### The maximum atomic spin moments of crystals that contain iron

The following table holds results for 10 crystals that contain iron, namely their maximum atomic spin moments. These were computed with r2SCAN in VASP. The calculations start from structures that were relaxed earlier with PBE+U. No calculation is involved in the mean atomic mass, which is obtained from the formula.

```
crystal	structure	max. spin moment of an atom (μB)	mean atomic mass (u)
KLiFeO2	Cccm	3.42	26.8
Zn2FeAs2O8	P2_1/c	3.68	35.7
Fe2Pd3PtO8	P-1	4.00	53.9
ZrFe2O5	Cmcm	4.12	35.4
CsFeSnO4	Imm2	3.96	53.1
K2Fe6O7	Pnnm	3.56	35.0
BaFe2GeO6	Cc	4.06	41.8
Li5Fe2Ni5O12	C2	4.03	26.3
NaFe2SnF9	C2/c	4.26	32.6
LiZr2FeF11	C2/m	3.72	30.3
```

The maximum atomic spin moment ranges from 3.42 μB for KLiFeO2 to 4.26 μB for NaFe2SnF9. For these crystals, the mean atomic mass does not follow the maximum atomic spin moment in any clear way. Although BaFe2GeO6 and Li5Fe2Ni5O12 are close in maximum atomic spin moment (4.06 μB and 4.03 μB), their mean atomic mass is clearly not the same, at 41.8 u for BaFe2GeO6 and 26.3 u for Li5Fe2Ni5O12.

The calculations describe the crystals as given, but they do not establish that all of them can be made. Some have so far existed only on paper.